### Films with (10-10) faces: band gap and ionisation energy

Below are the band gap and ionisation energy of 17 films with (10-10) faces, all calculated in GPAW 26.7.0 at the HSE06@PBE level. Before these calculations, the structures were relaxed using PBEsol.

```
crystal            crystal structure                   film  band gap (eV)  ionisation energy (eV)
SiO2(10-10)                        –  7 Å, O at the surface          4.029                    8.73
BaCa2F6(10-10)                 P-3m1                 14.0 Å          7.555                    8.52
CsRbCl2(10-10)                 P-3m1                 12.0 Å          5.803                    7.28
BN(10-10)                   wurtzite                  4.4 Å          5.527                    6.54
CdS(10-10)                  wurtzite                  7.1 Å          2.520                    6.56
MgTe(10-10)                   P6_3mc                  7.9 Å          2.844                    6.14
LiGaS2(10-10)                  P-3m1                 18.3 Å          2.237                    6.87
GaAs(10-10)                 wurtzite                  3.5 Å          2.423                    5.66
SiC(10-10)                  wurtzite       16.0 Å, H-capped          3.499                    5.53
SiGe(10-10)                 wurtzite       10.1 Å, H-capped          1.461                    4.75
AlGa3In2N6(10-10)               P31m                  4.9 Å          1.854                    5.97
GaF3(10-10)                     R-3c                  4.3 Å          6.597                   11.81
LiIO3(10-10)                    P6_3                  4.7 Å          5.887                    7.36
BP(10-10)                   wurtzite                 13.8 Å          1.209                    5.31
BaCl2(10-10)                   P-62m                  6.9 Å          6.670                    8.54
Al2GaInO6(10-10)               P-3m1                 11.0 Å          3.278                    7.18
AgCl(10-10)                 wurtzite                 14.6 Å          2.765                    7.48
```

The ionisation energy mostly rises with the band gap: a larger band gap tends to come with a higher ionisation energy. SiC(10-10) goes against this: its band gap is larger than that of LiGaS2(10-10) (3.499 eV against 2.237 eV), yet its ionisation energy is lower (5.53 eV against 6.87 eV). GaF3(10-10) and BaCl2(10-10) have nearly the same band gap (6.597 eV, 6.670 eV) but clearly different ionisation energies (11.81 eV, 8.54 eV).